## Table of ionisation energy and band gap for films that contain aluminium

Here we compare 15 films that contain aluminium. We calculate their ionisation energy and band gap with LAK, using VASP. The calculations start from crystal structures that PBEsol has already relaxed.

| crystal | crystal structure | film | ionisation energy (eV) | band gap (eV) |
|---|---|---|---|---|
| Al2O3(0001) | R-3c | 8.7 Å | 7.1 | 5.6 |
| Al2GaInP4(010) | Cm | 3.9 Å | 6.1 | 2.5 |
| AlP(10-10) | wurtzite | 13.4 Å | 6.1 | 2.4 |
| GaAlN2(11-20) | P3m1 | 9.4 Å | 6.1 | 2.9 |
| Al2GaP3(010) | – | 12 Å, P at the surface | 6.0 | 1.9 |
| AlInP2(11-20) | R3m | 8.0 Å | 5.9 | 2.0 |
| Al3In2As2P3(11-20) | R3m | 8.1 Å | 5.8 | 1.8 |
| Al6SbAs2P3(100) | C2 | 6.0 Å | 5.5 | 0.4 |
| AlB3PN3(010) | Cm | 7.0 Å | 5.2 | 1.3 |
| AlGa2SbAs2(010) | Imm2 | 4.1 Å | 5.1 | 1.4 |
| Al2GaInSb4(010) | Cm | 4.4 Å | 5.1 | 1.5 |
| Al2GaSb3(100) | Imm2 | 8.7 Å | 4.9 | 1.0 |
| GaAlSb2(11-20) | R3m | 8.7 Å | 4.9 | 0.9 |
| Al3BiAs2(100) | I-4m2 | 4.2 Å | 4.7 | 1.3 |
| AlN(110) | rock salt | 10.0 Å | 4.7 | 1.5 |

Crystals with a higher ionisation energy mostly have a larger band gap as well. The tendency fails for Al6SbAs2P3(100) against AlN(110): the ionisation energy of Al6SbAs2P3(100) is higher (5.5 eV versus 4.7 eV), and still its band gap is smaller (0.4 eV versus 1.5 eV). The 5 crystals that contain antimony have a mean ionisation energy of 5.1 eV, while the others average 5.8 eV.